**Crystals of two elements compared by Fermi velocity and volume per atom**

Below are calculated values of Fermi velocity and volume per atom for 11 crystals of two elements. The calculations used PBE+D3(BJ) in CP2K.

```
crystal	structure	mean Fermi velocity (×10⁵ m/s)	volume per atom (Å³)
In2Se	I4/mmm	5.3	31.626
CaTl	CsCl type	9.3	28.164
BiSe3	R3m	6.2	25.258
InCd3	Immm	12.0	23.338
SnP	I4mm	13.4	22.220
InAu	R-3m	12.8	21.965
LuSe	rock salt	8.9	21.625
CuCl2	fluorite	1.6	19.095
AgAu	P4/mmm	12.6	16.943
AlP	rock salt	6.5	15.722
CuAu	P4/mmm	10.5	14.360
```

Of all entries, In2Se shows the largest volume per atom (31.626 Å³). The smallest volume per atom belongs to CuAu (14.360 Å³). No clear link between Fermi velocity and volume per atom appears here. Split the table into the 3 crystals that contain selenium and the rest. The mean volume per atom is 26.170 Å³ for the first group and 20.226 Å³ for the second.